## Computed density and Fermi velocity of crystals of three elements

For 8 crystals of three elements, density and Fermi velocity were calculated with PBEsol in VASP and are given in the table. The mean atomic mass was not calculated but followed from the formula.

```
crystal           density (g/cm³)  mean Fermi velocity (×10⁵ m/s)  mean atomic mass (u)
LuVHg (I4mm)                11.58                            2.06                142.17
HfWC (P3m1)                 15.04                            2.24                124.78
ScCu2Pd (P4/mmm)             8.04                            3.07                 69.62
ZrNbN (P3m1)                 7.53                            3.30                 66.05
Zn2PF (R-3m)                 5.13                            5.49                 45.18
SiSn2C (Pmm2)                5.74                            7.14                 69.38
LiZnH2 (P4/mmm)              3.45                            9.14                 18.58
ZnSiSb2 (P4/mmm)             6.71                           10.46                 84.25
```

In density, the table spanned 3.45 g/cm³ (LiZnH2) to 15.04 g/cm³ (HfWC). A tendency showed between density and mean atomic mass: the two mostly rose together. The comparison of HfWC with LuVHg ran the other way. With 15.04 g/cm³ against 11.58 g/cm³, HfWC had the higher density, yet its mean atomic mass of 124.78 u was lower than the 142.17 u of LuVHg. The lower density of LuVHg compared with HfWC, despite its heavier atoms, came from the volume per atom: 20.380 Å³ for LuVHg against 13.775 Å³ for HfWC. Density is mean atomic mass over volume per atom, so the extra volume outweighed the heavier atoms.